Computed Fermi velocity and lattice parameter a for crystals of the CsCl type that contain platinum

Using Quantum ESPRESSO with PBEsol, the Fermi velocity and lattice parameter a were computed for 8 crystals of the CsCl type that contain platinum. The table below summarises the results.

| crystal | mean Fermi velocity (×10⁵ m/s) | a (Å) |
|---|---|---|
| ZrPt | 5.73 | 3.31 |
| HfPt | 6.53 | 3.29 |
| AuPt | 4.61 | 3.17 |
| PdPt | 5.15 | 3.10 |
| GaPt | 7.83 | 3.08 |
| MnPt | 5.77 | 3.07 |
| PtSi | 9.77 | 3.04 |
| CuPt | 2.90 | 2.97 |

Within this table, the lattice parameter a showed no consistent dependence on the Fermi velocity.